This table holds calculated band gap and mean nearest-neighbour distance for 7 sheets that contain oxygen. The calculations used PBE as implemented in VASP.

```
crystal    band gap (eV)  mean nearest-neighbour distance (Å)
Ge3SnO4             2.70                                1.972
Mg3SnO4             2.21                                2.042
Ca2SnSe6O           1.63                                2.460
Mg2SnSe6O           1.58                                2.402
Be2SnSe6O           1.43                                2.233
CuSnO2              0.00                                2.029
CrReO6              0.00                                1.767
```

In this set, the mean nearest-neighbour distance is no guide to the band gap. Although Mg3SnO4 and CuSnO2 are close in mean nearest-neighbour distance (2.042 Å and 2.029 Å), the band gap of Mg3SnO4 is 2.21 eV and that of CuSnO2 is 0.00 eV.